For 8 crystals of space group R32 that contain oxygen, the table reports minimum direct gaps as obtained from calculations with r2SCANh. These calculations were carried out in VASP. The atomic positions and cell shapes had been optimised with PBE in advance. The column of mean atomic masses is derived from the formulas, not from the calculations.

| crystal | minimum direct gap (eV) | mean atomic mass (u) |
|---|---|---|
| LuInO3 | 3.786 | 68 |
| LuYO3 | 5.736 | 62 |
| LuGaO3 | 4.443 | 59 |
| LuScO3 | 5.877 | 54 |
| ZrAl2PbO6 | 3.956 | 45 |
| SrSc2SnO6 | 2.604 | 39 |
| BaZrAl2O6 | 4.393 | 38 |
| MgZrAl2O6 | 5.151 | 27 |

LuScO3 shows the largest minimum direct gap in the table, with 5.877 eV. SrSc2SnO6 lies at the other end, with 2.604 eV. The table shows no clear relation between the mean atomic mass and the minimum direct gap.